# Lattice parameter b, volume per atom, effective electron mass and formation energy for a set of crystals of space group Immm

The table below lists the lattice parameter b, volume per atom, effective electron mass and formation energy of 8 crystals of space group Immm. I calculate all values with r2SCAN in GPAW.

```
crystal,b (Å),volume per atom (Å³),electron mass (mₑ),formation energy (eV/atom)
Y2In3N5,4.80,13.45,0.1,-0.7346
TiSi2GeO8,6.13,8.88,1.1,-2.6102
HfSi2GeO8,6.16,9.44,0.4,-2.6422
Ge2PbTe3,6.18,29.25,0.1,-0.1330
SiGeSn2O8,6.35,10.25,0.3,-2.0053
SiSn3O8,6.54,10.93,0.3,-2.0283
Hf3SiO8,6.59,11.35,0.9,-3.4058
Zr3SiO8,6.61,11.47,1.3,-3.3651
```

Crystals with a larger effective electron mass mostly have a lower formation energy, though not without exception. TiSi2GeO8 and HfSi2GeO8 go against this: TiSi2GeO8 has the larger effective electron mass (1.1 mₑ against 0.4 mₑ), yet its formation energy is higher, -2.6102 eV/atom against -2.6422 eV/atom.